We calculated minimum optical phonon frequency, Drude plasma energy and maximum zone-centre phonon frequency without LO shift for 7 crystals of two elements with LDA. SIESTA 5.4.2 was used for all runs. The results are listed below.

```
crystal  structure  min. optical phonon at Γ (cm⁻¹)  Drude plasma energy (eV)  max. phonon at Γ, no LO shift (cm⁻¹)
TiW           Cmmm                            163.5                      7.29                                 249.4
TiTe2    CdI2 type                            103.5                      3.31                                 278.9
MoSi2       I4/mmm                            279.8                      2.42                                 445.1
TaW           Cmmm                            146.7                      8.26                                 208.2
CuPt          R-3m                            116.5                      7.29                                 260.2
RhW         P4/mmm                            140.2                      7.39                                 190.2
AgAu        P4/mmm                            116.9                      8.74                                 192.0
```

The Drude plasma energy ranges from 2.42 eV for MoSi2 to 8.74 eV for AgAu. The maximum zone-centre phonon frequency without LO shift and the Drude plasma energy tend to move in opposite directions in this table. TaW and RhW go against this tendency. TaW has the higher maximum zone-centre phonon frequency without LO shift of the two (208.2 cm⁻¹ against 190.2 cm⁻¹). Yet its Drude plasma energy is higher: 8.26 eV against 7.39 eV. The 3 crystals that contain tungsten have a mean Drude plasma energy of 7.65 eV. The others have a mean of 5.44 eV.